### Computed surface energy and mean nearest-neighbour distance of films with (111) faces

This table gives calculated values of the surface energy and mean nearest-neighbour distance for 10 films with (111) faces. All values come from EAM calculations run in LAMMPS.

```
crystal     crystal structure    film  surface energy (J/m²)  mean nearest-neighbour distance (Å)
Ag(111)                   fcc  18.7 Å                    0.6                               2.8791
TiAg3(111)         Cu3Au type   9.4 Å                    1.0                               2.8434
Al3Ag(111)         Cu3Au type  11.6 Å                    1.0                               2.8275
Ag3Pt(111)         Cu3Au type   6.9 Å                    1.2                               2.7584
Al2Pd(111)       antifluorite   6.9 Å                    0.9                               2.5497
AlCu3(111)         Cu3Au type   6.4 Å                    1.4                               2.5491
Cu(111)                   fcc   6.3 Å                    1.5                               2.5355
Co(111)                   fcc  16.2 Å                    2.3                               2.4890
Fe3Ni(111)         Cu3Au type  10.0 Å                    1.6                               2.4483
Al2Cu(111)       antifluorite   6.6 Å                    1.1                               2.4361
```

The mean nearest-neighbour distance and the surface energy tend to move in opposite directions in this table, although not every pair of crystals follows the pattern. Not every pair fits. Take Cu(111) (mean nearest-neighbour distance 2.5355 Å, surface energy 1.5 J/m²) and Al2Cu(111) (mean nearest-neighbour distance 2.4361 Å, surface energy 1.1 J/m²): Cu(111) has the larger mean nearest-neighbour distance, yet its surface energy is higher. Of all crystals in the table, Ag(111) has the largest mean nearest-neighbour distance (2.8791 Å), and Al2Cu(111) has the smallest mean nearest-neighbour distance (2.4361 Å).